**Poisson's ratio and volume per atom of crystals that contain iodine from calculation**

Here you find 9 crystals that contain iodine with their Poisson's ratio and volume per atom, each calculated with r2SCAN+rVV10 in the unnamed plane-wave code.

```
crystal  structure  Poisson's ratio  volume per atom (Å³)
Pb3I5Br       P3m1           0.3030                  41.3
CdPbI4        R-3m           0.2995                  38.9
Sn3I5Br       P3m1           0.2973                  39.6
SnPb2I6      P-3m1           0.2851                  41.8
CaPb3I8      P-3m1           0.2811                  41.9
MnI2          C2/m           0.2645                  33.4
La2GeI2       C2/m           0.2558                  37.5
LaYGeI2       P2/m           0.2518                  35.0
LaYI2O2       Imma           0.2217                  25.1
```

Sort the table by Poisson's ratio, and the volume per atom mostly increases along with it. The tendency breaks for CdPbI4 and CaPb3I8. With 0.2995 against 0.2811, the Poisson's ratio of CdPbI4 is higher, yet its volume per atom (38.9 Å³) is smaller than that of CaPb3I8 (41.9 Å³). Averaged over the 3 crystals that contain lanthanum, the Poisson's ratio comes to 0.2431. The other crystals give a mean of 0.2884.